Listed below are 8 crystals of space group P-43m together with their heat capacity at 300 K and shear modulus, each obtained from a PBE calculation in VASP.

```
crystal,isobaric heat capacity at 300 K (J/(K·mol of atoms)),shear modulus (GPa)
Al4Sb3P,23,32.24
Al4SbP3,21,40.99
Si7Ge,21,60.98
Si7C,19,72.62
Al3BN4,15,145.52
Si3C5,13,216.74
AlB3N4,11,238.81
SiC7,9,336.35
```

In terms of heat capacity at 300 K, Al4Sb3P (23 J/(K·mol of atoms)) and SiC7 (9 J/(K·mol of atoms)) mark the two ends of the range. Taken as a whole, the table suggests that a lower heat capacity at 300 K usually accompanies a higher shear modulus. Among the crystals that contain carbon, 3 in all, the mean heat capacity at 300 K comes to 14 J/(K·mol of atoms), whereas the other entries give a mean of 18 J/(K·mol of atoms).